Calculations with MACE-MPA-0 in MACE 0.3.16 gave the elastic constant C11, density and elastic constant C33 shown here. The set covers 15 crystals of space group P4/mmm. The column of mean atomic mass needs no calculation. The formula fixes it.

```
crystal     C11 (GPa)  density (g/cm³)  C33 (GPa)  mean atomic mass (u)
NbIr            432.9           14.597     423.83                   143
Nb5Mo3          391.2            9.101     388.88                    94
ZrGeN2          302.8            6.495     232.52                    48
Ta2NbRu3        295.0           12.989     340.74                   126
Ba2ZrHfO6       293.6            7.020     292.94                    64
Sr3Ta2SnO9      287.2            7.197     271.70                    59
Ba2TiMnO6       283.0            6.094     248.17                    47
VAl             276.7            4.512     280.26                    39
Co5Si3Ge2       264.4            7.852     211.81                    52
ZrNbRu2         226.3            9.491     206.55                    97
Ba2FeSnO6       212.7            6.514     198.74                    55
Sc6ZnInC2       185.9            4.294     187.75                    47
LaGa5Co         153.3            6.856     138.67                    78
MgSnS2           84.8            3.935      89.90                    52
Mn2InAu          84.6           10.234     103.41                   105
```

In most cases, where the elastic constant C11 is higher, the elastic constant C33 is higher. Compare ZrGeN2 and VAl. ZrGeN2 has the higher elastic constant C11, 302.8 GPa against 276.7 GPa. Its elastic constant C33, 232.52 GPa, is still lower than the 280.26 GPa of VAl.